**Effective electron mass, effective hole mass, minimum direct gap and formation energy across crystals that contain tellurium**

For 9 crystals that contain tellurium, effective electron mass, effective hole mass, minimum direct gap and formation energy were calculated with rVV10 in VASP and are tabulated below.

| crystal | electron mass (mₑ) | hole mass (mₑ) | minimum direct gap (eV) | formation energy (eV/atom) |
|---|---|---|---|---|
| SiBiTe3 (R-3) | 0.100 | 0.25 | 0.43 | −0.1572 |
| Ge2Pb2TeSe2S (Pm) | 0.347 | 0.34 | 0.48 | −0.3276 |
| Sc4Te5Se (Cm) | 0.649 | 0.45 | 0.41 | −1.0851 |
| YSiTe3 (P-31m) | 0.430 | 0.46 | 0.94 | −0.7220 |
| Ge2TeSe (Pmc2_1) | 0.205 | 0.52 | 0.54 | −0.1529 |
| Si4Sn4Te9S3 (P1) | 0.421 | 0.68 | 0.97 | −0.2259 |
| MoTeSe (P6_3mc) | 0.574 | 1.15 | 1.13 | −0.3569 |
| TeH27C17 (P-1) | 1.521 | 1.68 | 1.95 | −0.1514 |
| Mo4Te7Se (Pm) | 0.646 | 1.78 | 0.78 | −0.2149 |

Where the minimum direct gap is larger, the effective hole mass is usually larger too. Si4Sn4Te9S3 and Mo4Te7Se run against this trend. The minimum direct gap of Si4Sn4Te9S3 is larger (0.97 eV against 0.78 eV), but its effective hole mass is smaller (0.68 mₑ against 1.78 mₑ).